Calculations with MACE-MPA-0+D3(BJ) in MACE supplied the maximum shift of a host atom and outward shift of the neighbours of the 6 gallium vacancies in crystals that contain oxygen shown in the table.

| crystal | crystal structure | defect | max. shift of a host atom (Å) | mean outward shift of neighbours (Å) |
|---|---|---|---|---|
| AlGaO3 | R32 | Ga vacancy, cell of 39 atoms | 0.230 | 0.109 |
| AlGa2InO6 | R3 | Ga vacancy (site 1 of 2), cell of 39 atoms | 0.193 | 0.169 |
| AlGaIn2O6 | R3 | Ga vacancy, cell of 39 atoms | 0.225 | 0.172 |
| ScAlGaInO6 | R3 | Ga vacancy, cell of 39 atoms | 0.237 | 0.183 |
| Mg2AlGa3O8 | Cm | Ga vacancy (4-fold site), cell of 27 atoms | 0.253 | 0.202 |
| MnGa2O4 | spinel | Ga vacancy, cell of 27 atoms | 0.260 | 0.228 |

In most pairs of crystals, the one whose outward shift of the neighbours is larger also has the larger maximum shift of a host atom. The Ga vacancy in AlGa2InO6 has a larger outward shift of the neighbours than the Ga vacancy in AlGaO3 (0.169 Å against 0.109 Å), yet its maximum shift of a host atom is smaller, at 0.193 Å against 0.230 Å.